### Electron affinity, ionisation energy and minimum direct gap across films that contain antimony

The table below lists the electron affinity, ionisation energy and minimum direct gap of 9 films that contain antimony. All values were calculated with LDA in SIESTA 5.4.2. Each crystal structure had first been relaxed using r2SCAN.

```
crystal            crystal structure    film  electron affinity (eV)  ionisation energy (eV)  minimum direct gap (eV)
Sr2Ca2BiSbO(100)                I4mm   9.5 Å                    1.94                     2.4                    0.472
GaSb(10-10)                 wurtzite   7.5 Å                    4.10                     4.7                    0.741
GeSnSb2Te5(010)                   Cm   6.2 Å                    3.94                     4.8                    0.906
Ga3Sb2P(100)                    Imm2   6.2 Å                    4.82                     5.0                    0.599
Al2Ga3Sb4As(100)                Imm2   4.3 Å                    4.17                     5.0                    0.854
AlGaSbAs(11-20)                 P3m1   6.3 Å                    4.68                     5.2                    0.917
AlGa2SbAs2(11-20)               P3m1   4.1 Å                    3.74                     5.3                    1.635
NaSbO3(100)                     Pnma  11.0 Å                    5.40                     6.2                    0.856
Na3SbS4(001)                   I-43m   7.1 Å                    4.20                     6.3                    2.134
```

A larger minimum direct gap usually goes together with a higher ionisation energy in this table. The tendency does not hold for AlGaSbAs(11-20) and NaSbO3(100): AlGaSbAs(11-20) has the larger minimum direct gap, 0.917 eV against 0.856 eV, but a lower ionisation energy, 5.2 eV against 6.2 eV. The minimum direct gap ranges from 0.472 eV for Sr2Ca2BiSbO(100) to 2.134 eV for Na3SbS4(001).